## Calculated mean nearest-neighbour distances of crystals that contain cadmium

I computed the mean nearest-neighbour distances of 13 crystals that contain cadmium at the r2SCAN level with VASP, and the table below summarizes the values. The column with the mean atomic mass is determined by the formula of each crystal rather than by the calculations.

```
crystal       structure  mean nearest-neighbour distance (Å)  mean atomic mass (u)
LaCdHg2         Heusler                                3.200                   163
Cd7Ag             Fm-3m                                3.089                   112
TiCd               R-3m                                2.939                    80
RbCd6Au4          P-6m2                                2.880                   141
MgCd2Te3         Cmc2_1                                2.810                   105
Zn2CdSb2          P-3m1                                2.796                    97
MgZnCd2Te4           Cm                                2.736                   103
CdHgTeSe             Pm                                2.722                   130
Cd3Se2S            P3m1                                2.601                    88
Cd3PbS4             R3m                                2.580                    84
CaBe6CdS8         P-42m                                2.219                    29
CdO         zinc blende                                2.206                    64
Na2CdSe2O6         R-3m                                1.890                    37
```

The mean nearest-neighbour distance and the mean atomic mass mostly rise together in this table: a larger mean nearest-neighbour distance usually goes with a higher mean atomic mass. The tendency does not hold for TiCd and CdHgTeSe. The mean nearest-neighbour distance of TiCd is larger (2.939 Å, against 2.722 Å for CdHgTeSe). Its mean atomic mass is lower (80 u, against 130 u). Of the crystals in the table, LaCdHg2 has the largest mean nearest-neighbour distance (3.200 Å) and Na2CdSe2O6 the smallest (1.890 Å).

I should add that these results say nothing about whether each crystal can actually be made. Some have not been made and exist only on paper.